Crystals of space group R3m and their calculated mean nearest-neighbour distance and Young's modulus

For each of 18 crystals of space group R3m, the workflow calculated the mean nearest-neighbour distance and Young's modulus with PET-OMAD-S, using UPET. The results are collected in the following table.

| crystal | mean nearest-neighbour distance (Å) | Young's modulus (GPa) |
|---|---|---|
| TaSiC2 | 1.958 | 232.4 |
| Ti2TaNbN4 | 2.125 | 368.3 |
| Ta2Nb2C3 | 2.184 | 174.8 |
| TiTaSiC | 2.272 | 148.4 |
| YSc2InN4 | 2.289 | 280.1 |
| InB4Sb5 | 2.338 | 59.9 |
| Li3NbTe3S | 2.455 | 11.6 |
| Ga2In3AsP4 | 2.457 | 83.8 |
| Mg3CdSeS3 | 2.475 | 42.1 |
| Al5Ga2Sb2As5 | 2.486 | 83.3 |
| Mg4TeSeS2 | 2.513 | 37.7 |
| Ti4PdPt3Si3Sn | 2.528 | 169.8 |
| Hf4SeS7 | 2.540 | 70.6 |
| InCdSbS | 2.611 | 49.5 |
| Ga4In4Bi4Sb3As | 2.726 | 46.1 |
| SiSn2Pb5 | 2.817 | 31.6 |
| TiCdBi2 | 2.850 | 20.3 |
| Bi4Sb3As | 2.909 | 54.2 |

As a broad tendency, the crystals with a higher Young's modulus are the ones with a smaller mean nearest-neighbour distance, though not in every case. One exception is Bi4Sb3As compared with Li3NbTe3S. Although the Young's modulus of Bi4Sb3As is higher, at 54.2 GPa against 11.6 GPa, its mean nearest-neighbour distance of 2.909 Å is larger than the 2.455 Å of Li3NbTe3S. The tendency is broken by Ti4PdPt3Si3Sn and InB4Sb5 as well, since Ti4PdPt3Si3Sn has the higher Young's modulus (169.8 GPa against 59.9 GPa) while its mean nearest-neighbour distance, 2.528 Å, is larger than the 2.338 Å of InB4Sb5. Of the crystals in the table, Bi4Sb3As has the largest mean nearest-neighbour distance, at 2.909 Å, and TaSiC2 the smallest mean nearest-neighbour distance, at 1.958 Å.